Point defects in crystals that contain indium and their calculated maximum shift of a host atom and outward shift of the neighbours

The following table summarizes the maximum shift of a host atom and outward shift of the neighbours of 13 point defects in crystals that contain indium, as calculated with VASP 6.6.1 at the r2SCAN level.

| crystal | crystal structure | defect | max. shift of a host atom (Å) | mean outward shift of neighbours (Å) |
|---|---|---|---|---|
| In4SbAsP2 | R3m | Sb-on-In antisite (next to 1 P and 3 Sb), cell of 32 atoms | 0.195 | 0.127 |
| MgGaInO4 | R3m | In-on-Ga antisite, cell of 28 atoms | 0.134 | 0.127 |
| In4AsP3 | P-43m | In-on-As antisite, cell of 32 atoms | 0.126 | 0.126 |
| YIn3N4 | Pm-3m | Y vacancy, cell of 31 atoms | 0.067 | 0.063 |
| Al2InSbAs2 | Imm2 | Al-on-As antisite (next to 2 Al and 2 In), cell of 30 atoms | 0.144 | 0.034 |
| AlGaInAs3 | P3m1 | As-on-In antisite, cell of 24 atoms | 0.145 | 0.021 |
| Ga4In2As3P3 | Cm | As-on-In antisite (next to 2 As and 2 P), cell of 24 atoms | 0.225 | −0.011 |
| Al5InP6 | P3m1 | P vacancy (site 2 of 6), cell of 47 atoms | 0.361 | −0.134 |
| AlInSbAs | R3m | As vacancy (next to 3 Al and 1 In), cell of 31 atoms | 0.967 | −0.161 |
| Al2InP3 | Pmm2 | P vacancy (site 3 of 4), cell of 23 atoms | 0.807 | −0.186 |
| InAlSb2 | P-4m2 | In vacancy, cell of 31 atoms | 0.386 | −0.315 |
| In5Sb2P3 | Cm | Sb vacancy (site 2 of 2), cell of 29 atoms | 0.592 | −0.401 |
| In3SbAs2 | Cm | In vacancy (site 1 of 6), cell of 23 atoms | 2.247 | −0.630 |

Crystals with a larger outward shift of the neighbours tend to have a smaller maximum shift of a host atom. This tendency does not hold for the Sb-on-In antisite in In4SbAsP2 and the Y vacancy in YIn3N4. Although the Sb-on-In antisite in In4SbAsP2 has the larger outward shift of the neighbours of the two (0.127 Å against 0.063 Å), its maximum shift of a host atom, 0.195 Å, is larger than that of the Y vacancy in YIn3N4, 0.067 Å. Averaged over the 6 crystals that contain antimony, the outward shift of the neighbours is −0.224 Å. For the rest of the table, the average is 0.001 Å.